The table lists the mean nearest-neighbour distance, minimum optical phonon frequency and formation energy of 6 crystals that contain sulfur, calculated with SevenNet-l3i5 in SevenNet. Mean atomic mass is determined by the formula and was not computed.

| crystal | mean atomic mass (u) | mean nearest-neighbour distance (Å) | min. optical phonon at Γ (cm⁻¹) | formation energy (eV/atom) |
|---|---|---|---|---|
| Pb2SeS (Pmmn) | 131.4 | 3.020 | −26.0 | −0.551 |
| Gd2SeS (R-3m) | 106.4 | 2.827 | 89.5 | −1.976 |
| CdHgS2 (P3m1) | 94.3 | 2.583 | 32.5 | −0.390 |
| Sc2Ge2Te4S (Cm) | 86.4 | 2.702 | −143.2 | −0.729 |
| Zn2Cd3S5 (I4/mmm) | 62.8 | 2.625 | −123.0 | −0.470 |
| LaYGa2S6 (P4/mmm) | 56.0 | 2.535 | −163.9 | −0.921 |

Gd2SeS has the highest minimum optical phonon frequency in the table (89.5 cm⁻¹), and LaYGa2S6 has the lowest minimum optical phonon frequency (−163.9 cm⁻¹). A higher minimum optical phonon frequency is mostly accompanied by a higher mean atomic mass. For Gd2SeS and Pb2SeS the trend does not hold: Gd2SeS has the higher minimum optical phonon frequency (89.5 cm⁻¹, −26.0 cm⁻¹ for Pb2SeS), and its mean atomic mass of 106.4 u is lower than the 131.4 u of Pb2SeS.

In the table, imaginary phonon frequencies are given as negative values. Their presence shows that the structure is not stable in this configuration.